Here are 10 crystals of space group I-42d together with their density, lattice parameter a and minimum optical phonon frequency. These values are calculated, not measured: the method is HSE06, and the program is the unnamed code.

```
crystal  density (g/cm³)   a (Å)  min. optical phonon at Γ (cm⁻¹)
GaAuS2              6.45  5.6560                           −32.61
SiPbAs2             6.40  6.9369                            32.12
AlAgTe2             5.25  6.3847                            33.90
AgGaS2              4.61  5.7700                            40.41
GePbP2              5.96  6.7770                            46.04
GeSnP2              4.67  6.6524                            55.98
CuInS2              4.67  5.5511                            71.25
ZnGeAs2             5.25  5.7003                            74.06
ZnGeP2              4.13  5.4743                            99.89
MgGeP2              2.99  5.7617                           115.01
```

The highest minimum optical phonon frequency in the table belongs to MgGeP2 (115.01 cm⁻¹). The lowest belongs to GaAuS2 (−32.61 cm⁻¹). Now compare minimum optical phonon frequency with density. On the whole, the crystals with a higher minimum optical phonon frequency are the ones whose density is lower.

An exception appears with ZnGeAs2 and AgGaS2. Although ZnGeAs2 has the higher minimum optical phonon frequency (74.06 cm⁻¹ against 40.41 cm⁻¹), its density of 5.25 g/cm³ is higher than the 4.61 g/cm³ of AgGaS2. The 5 crystals that contain germanium have a mean minimum optical phonon frequency of 78.20 cm⁻¹. For the others, the mean is 29.01 cm⁻¹.

Before going on, check the phonon frequencies for negative values. A negative value here means the frequency is imaginary, and that in turn means the structure is not stable in this form.